Crystals that contain tungsten: Poisson's ratio, basal-plane Drude plasma energy and basal-plane product of resistivity and mean free path

We report Poisson's ratio, basal-plane Drude plasma energy and basal-plane product of resistivity and mean free path of 9 crystals that contain tungsten, all computed with PBEsol using Quantum ESPRESSO 7.5.

| crystal | structure | Poisson's ratio | basal-plane Drude plasma energy (eV) | basal-plane product of resistivity and mean free path (×10⁻¹⁶ Ω m²) |
|---|---|---|---|---|
| TiW2 | I4/mmm | 0.371 | 7.165 | 5.4 |
| TiTaW2 | P4/mmm | 0.369 | 7.950 | 4.8 |
| TaWN | P3m1 | 0.354 | 6.899 | 6.9 |
| TaNbW2 | P4/mmm | 0.353 | 8.166 | 6.7 |
| TaW2Mo | P4/mmm | 0.305 | 6.954 | 10.0 |
| TaW2 | I4/mmm | 0.302 | 7.085 | 9.2 |
| TiWC | P3m1 | 0.291 | 1.608 | 49.3 |
| TaWC | P3m1 | 0.258 | 5.533 | 11.6 |
| WSiGe | I4mm | 0.187 | 2.626 | 48.7 |

The Poisson's ratio is highest for TiW2, at 0.371, and lowest for WSiGe, at 0.187. Basal-plane product of resistivity and mean free path and Poisson's ratio tend to move in opposite directions across the table. The trend does not hold for TiW2 and TiTaW2: with a larger basal-plane product of resistivity and mean free path (5.4 ×10⁻¹⁶ Ω m² against 4.8 ×10⁻¹⁶ Ω m²), TiW2 has a higher Poisson's ratio (0.371 against 0.369).